**Computed substitution energy, distance to the site's neighbours and change in volume per atom for a set of arsenic-doped crystals**

Calculated values of substitution energy, distance to the site's neighbours and change in volume per atom are reported here for 15 arsenic-doped crystals. They were obtained with SevenNet 0.13.0 at the SevenNet-0 level.

| crystal | crystal structure | defect | substitution energy (eV) | mean distance to neighbours (Å) | change in volume (%) |
|---|---|---|---|---|---|
| CdTe | Imm2 | As-doped, +1% biaxial strain in the (110) plane, cell of 32 atoms | 0.933 | 2.6169 | -0.77 |
| Mo3Sb7 | Im-3m | As-doped, cell of 40 atoms | -0.274 | 2.8640 | -0.43 |
| Ta3NbO10 | Amm2 | As-doped, cell of 28 atoms | 5.038 | 2.5481 | -0.40 |
| Al2Se3 | R3 | As-doped, cell of 40 atoms | 0.981 | 2.5460 | 0.02 |
| Hf3Si2 | P4/mbm | As-doped, cell of 30 atoms | -0.276 | 2.7827 | 0.18 |
| CaSe | rock salt | As-doped, cell of 32 atoms | 2.282 | 2.9391 | 0.52 |
| UOs2Si2 | I4/mmm | As-doped, cell of 40 atoms | 0.780 | 2.5412 | 0.54 |
| Co2NiSi6 | P-3m1 | As-doped, cell of 36 atoms | 0.422 | 2.3582 | 0.89 |
| RuSi | CsCl type | As-doped, cell of 32 atoms | 1.445 | 2.5787 | 1.05 |
| ZnS | zinc blende | As-doped, cell of 32 atoms | 1.988 | 2.4072 | 1.16 |
| Al4C3 | R-3m | As-doped, +1.5% biaxial strain in the (0001) plane, cell of 28 atoms | 0.787 | 2.3760 | 2.72 |
| AlGaIn5N7 | R3m | As-doped, cell of 42 atoms | 1.688 | 2.5638 | 3.19 |
| TiO2 | I4_1/amd | As-doped, cell of 30 atoms | 7.089 | 2.4779 | 4.50 |
| Ga5InN6 | P3m1 | As-doped, cell of 36 atoms | 3.603 | 2.3938 | 4.59 |
| Ga3AlN4 | P3m1 | As-doped, cell of 32 atoms | 4.977 | 2.3228 | 5.43 |

- As a rule, though not in every case, the distance to the site's neighbours is smaller for crystals whose change in volume per atom is larger.
- As-doped AlGaIn5N7 and As-doped Co2NiSi6 provide a counterexample. The change in volume per atom of As-doped AlGaIn5N7 is larger (3.19 % against 0.89 %), but the distance to the site's neighbours of As-doped AlGaIn5N7 is larger (2.5638 Å against 2.3582 Å).
- The change in volume per atom ranges from -0.77 % for As-doped CdTe to 5.43 % for As-doped Ga3AlN4.

In all cases the defects carry no charge, and the energies assume that atoms are exchanged with the pure elements.